Crystals of space group R3m that contain oxygen: formation energy, minimum direct gap and volume per atom

The following table reports calculated formation energy, minimum direct gap and volume per atom for 12 crystals of space group R3m that contain oxygen. The calculations were made with r2SCAN+D3(BJ), and the unnamed code was used throughout. The values of mean atomic mass are taken from the formula of each crystal and were not calculated.

| crystal | formation energy (eV/atom) | mean atomic mass (u) | minimum direct gap (eV) | volume per atom (Å³) |
|---|---|---|---|---|
| Sc3ZnGaCdO8 | -2.8516 | 36 | 3.3 | 11.95 |
| ZnAl3GaCdO8 | -2.5939 | 33 | 3.6 | 10.11 |
| ZnAlInO4 | -2.3195 | 39 | 2.4 | 11.08 |
| MgGaInO4 | -2.2918 | 39 | 3.0 | 11.51 |
| ScZn3InO6 | -2.1423 | 41 | 1.9 | 12.28 |
| Zn3AlInO6 | -2.0725 | 39 | 1.9 | 11.33 |
| InGaZnO4 | -1.9078 | 45 | 1.8 | 11.55 |
| Zn3GaInO6 | -1.8097 | 43 | 1.6 | 11.64 |
| ZnGaIn3CdO8 | -1.7785 | 51 | 1.9 | 12.59 |
| GaInCdO4 | -1.7547 | 52 | 1.3 | 12.62 |
| SeCO | -0.3748 | 36 | 4.5 | 23.05 |
| TeCO | -0.1454 | 52 | 3.3 | 27.46 |

Crystals with a higher formation energy tend, on the whole, to have a larger volume per atom as well. An exception is found in Zn3AlInO6 and Sc3ZnGaCdO8. The formation energy of Zn3AlInO6 is higher (-2.0725 eV/atom against -2.8516 eV/atom), but its volume per atom, at 11.33 Å³, is smaller than that of Sc3ZnGaCdO8, at 11.95 Å³. At the upper end of the range in formation energy stands TeCO, with -0.1454 eV/atom. At the lower end stands Sc3ZnGaCdO8, with -2.8516 eV/atom. The mean formation energy is -2.1845 eV/atom for the 8 crystals that contain zinc, as against -1.1417 eV/atom for the rest of the table.